Calculated maximum atomic orbital moment and maximum atomic spin moment of point defects in crystals that contain oxygen

For 7 point defects in crystals that contain oxygen, the maximum atomic orbital moment and maximum atomic spin moment were calculated with PBEsol+SOC in VASP, and the results are collected in the table. Structural relaxation was done beforehand with r2SCAN, a different method from that of the calculations themselves.

```
crystal    crystal structure                       defect  max. orbital moment of an atom (μB)  max. spin moment of an atom (μB)
MgGeO3                   R-3   Mn-doped, cell of 40 atoms                                0.000                              4.42
SrTiO3      cubic perovskite   In-doped, cell of 40 atoms                                0.000                              0.44
YVO4                  I4_1/a   Ti-doped, cell of 24 atoms                                0.001                              0.14
Ba2TiSnO6              Fm-3m                      4.17% P                                0.004                              0.31
Li6PBrO5               F-43m  P vacancy, cell of 51 atoms                                0.019                              0.98
LiNbO3                   R3c                       25% Si                                0.052                              0.94
LaAlO3                  R-3c                       25% Ru                                0.123                              0.68
```

Knowing the maximum atomic orbital moment of a crystal in this table says little about its maximum atomic spin moment.